Table of density of states near the Fermi level, formation energy and volume per atom for crystals that contain arsenic

This table gives calculated values of the density of states near the Fermi level, formation energy and volume per atom for 12 crystals that contain arsenic, obtained with PBEsol in VASP 6.6.1.

| crystal | DOS within 0.2 eV of the Fermi level (states/eV per atom) | formation energy (eV/atom) | volume per atom (Å³) |
|---|---|---|---|
| AlGa2As2N (Cm) | 0.04 | -0.35 | 18.18 |
| In4BAs2P3 (R3m) | 0.05 | 0.07 | 23.73 |
| Hg2AsI (R3m) | 0.09 | -0.13 | 33.42 |
| Al3InAsN3 (P3m1) | 0.12 | -0.60 | 14.23 |
| TaNb3AsP3 (Cm) | 0.14 | -0.99 | 15.91 |
| Lu2AlAs3 (P-6m2) | 0.18 | -0.90 | 21.38 |
| InSbAsP (Pmm2) | 0.30 | 0.00 | 22.38 |
| LuAl2InAs4 (P4/mmm) | 0.32 | -0.40 | 20.58 |
| In3Au3As2N2 (P4mm) | 0.33 | 0.50 | 19.14 |
| AlIn3As4 (Pmmm) | 0.37 | 0.05 | 22.07 |
| SrPdPtAs2 (P4/nmm) | 0.56 | -0.82 | 19.54 |
| Zn3Co3As2 (Pmm2) | 0.60 | 0.05 | 13.53 |

The density of states near the Fermi level is highest for Zn3Co3As2 (0.60 states/eV per atom) and lowest for AlGa2As2N (0.04 states/eV per atom). The table shows no clear relation between density of states near the Fermi level and volume per atom.